# The maximum atomic spin moment and gap between filled and empty levels of point defects in crystals that contain fluorine

Using HSEsol as implemented in VASP, the maximum atomic spin moment and gap between filled and empty levels were computed for 6 point defects in crystals that contain fluorine. The table summarizes these values. Structural relaxation was done separately, with PBE, before the properties were calculated.

| crystal | crystal structure | defect | max. spin moment of an atom (μB) | gap between filled and empty levels (eV) |
|---|---|---|---|---|
| MnCoF4 | Cmm2 | Cl-doped, cell of 24 atoms | 4.65 | 3.87 |
| NaYF4 | R-3m | Ti-doped, cell of 24 atoms | 0.91 | 2.45 |
| MgMn3F8 | Immm | O interstitial, cell of 25 atoms | 4.65 | 1.92 |
| BaClF | P4/nmm | Te-doped, cell of 24 atoms | 0.47 | 1.28 |
| KCaCO3F | P-6m2 | K vacancy, cell of 27 atoms | 0.14 | 0.09 |
| MgF2 | P4_2/mnm | Mg vacancy, cell of 23 atoms | 0.46 | 0.00 |

The largest gap between filled and empty levels in the table belongs to Cl-doped MnCoF4 (3.87 eV), while the Mg vacancy in MgF2 has the smallest (0.00 eV). As a rule, though not without exceptions, the crystals whose gap between filled and empty levels is larger are also those whose maximum atomic spin moment is larger. Not every pair follows this rule. With 2.45 eV against 1.92 eV, Ti-doped NaYF4 has a larger gap between filled and empty levels than the O interstitial in MgMn3F8, but its maximum atomic spin moment is smaller: 0.91 μB compared with 4.65 μB.